Below are the surface energy and work function of 10 films with (100) faces. All values were calculated with LDA using VASP.

| crystal | crystal structure | film | surface energy (J/m²) | work function (eV) |
|---|---|---|---|---|
| PtIrGe2(100) | Pmn2_1 | 3.7 Å | 1.35 | 4.99 |
| YIr2Si2(100) | I4/mmm | 6.0 Å | 2.42 | 4.70 |
| CuBiSeO(100) | P4/nmm | 5.8 Å | 0.74 | 4.18 |
| ZrHfC(100) | Pmn2_1 | 6.6 Å | 2.76 | 3.41 |
| Sc2InN3(100) | C2/m | 4.7 Å | 2.64 | 4.57 |
| YVAs4(100) | Pmn2_1 | 3.5 Å | 1.04 | 4.55 |
| HfSi(100) | Pnma | 10.2 Å | 2.81 | 3.10 |
| Hf2Ta3(100) | C2/m | 6.9 Å | 2.12 | 3.54 |
| FeCoNi(100) | Imm2 | 4.8 Å | 2.99 | 4.70 |
| InPd2As(100) | Pmn2_1 | 7.1 Å | 1.28 | 4.85 |

In these data, work function and surface energy do not appear to be related in any clear way. For Sc2InN3(100), work function is 4.57 eV and surface energy is 2.64 J/m². For YVAs4(100), work function is nearly the same at 4.55 eV, while surface energy is clearly different at 1.04 J/m².